**Calculated effective electron mass and volume per atom of crystals that contain sulfur**

For 13 crystals that contain sulfur, the effective electron mass and volume per atom were calculated with PBEsol using VASP, and the results are given below.

| crystal | structure | electron mass (mₑ) | volume per atom (Å³) |
|---|---|---|---|
| Cd6Te3Se2S | Pm | 0.1 | 30.44 |
| Cd4TeSeS2 | P1 | 0.1 | 27.80 |
| Cd4HgS5 | P6_3mc | 0.1 | 24.96 |
| Zn10TeSe8S | Cm | 0.1 | 22.59 |
| MgCd5Se4S2 | P3m1 | 0.1 | 26.73 |
| Ag3PS4 | Pmn2_1 | 0.2 | 20.62 |
| K2Hg3Ge2S8 | C2 | 0.4 | 25.80 |
| Mn3SO6 | R3 | 0.4 | 9.87 |
| Si2SnS6 | C2 | 0.5 | 22.91 |
| NaLiS2 | P-3m1 | 0.5 | 18.97 |
| LiGaSeS | P2/m | 0.5 | 17.52 |
| Pb2SO5 | C2/m | 0.6 | 15.50 |
| YAlS3 | R32 | 0.7 | 20.79 |

Cd6Te3Se2S has the largest volume per atom, 30.44 Å³, while Mn3SO6 has the smallest, 9.87 Å³. A larger effective electron mass is, as a rule, accompanied by a smaller volume per atom. YAlS3 and Mn3SO6 go against this tendency. The effective electron mass of YAlS3 is larger (0.7 mₑ against 0.4 mₑ), yet its volume per atom is larger: 20.79 Å³ against 9.87 Å³. The same holds for K2Hg3Ge2S8 and Zn10TeSe8S: although the effective electron mass of K2Hg3Ge2S8 is larger, at 0.4 mₑ against 0.1 mₑ for Zn10TeSe8S, the volume per atom of K2Hg3Ge2S8 is larger, at 25.80 Å³ against 22.59 Å³. The mean volume per atom is 27.48 Å³ for the 4 crystals that contain cadmium and 19.40 Å³ for the others.